**Computed ionisation energy, minimum direct gap and electron affinity across films with (010) faces**

We ran HSE06 calculations in Quantum ESPRESSO 7.5 for 7 films with (010) faces, and the table shows the resulting ionisation energy, minimum direct gap and electron affinity. The structures used here were relaxed beforehand with PBEsol.

| crystal | crystal structure | film | ionisation energy (eV) | minimum direct gap (eV) | electron affinity (eV) |
|---|---|---|---|---|---|
| CsI3(010) | Pnma | 10.2 Å | 6.16 | 2.689 | 3.526 |
| LiC(010) | Immm | 12.0 Å | 7.15 | 4.117 | 3.150 |
| TiO2(010) | P2_1/c | 4.9 Å | 7.71 | 4.448 | 3.277 |
| KIO3(010) | P2_1/m | 9.6 Å | 7.23 | 4.581 | 2.651 |
| K2SCl2O5(010) | – | 11 Å, S at the surface | 7.06 | 4.713 | 2.352 |
| ZrO2(010) | Pnma | 8.0 Å | 8.32 | 5.947 | 2.378 |
| KClO3(010) | – | 11 Å, O at the surface | 7.84 | 6.924 | 0.947 |

Looking at electron affinity and minimum direct gap side by side, most crystals with a larger electron affinity show a smaller minimum direct gap. One exception is TiO2(010). Its electron affinity is larger than that of LiC(010) (3.277 eV against 3.150 eV), yet its minimum direct gap is larger (4.448 eV against 4.117 eV).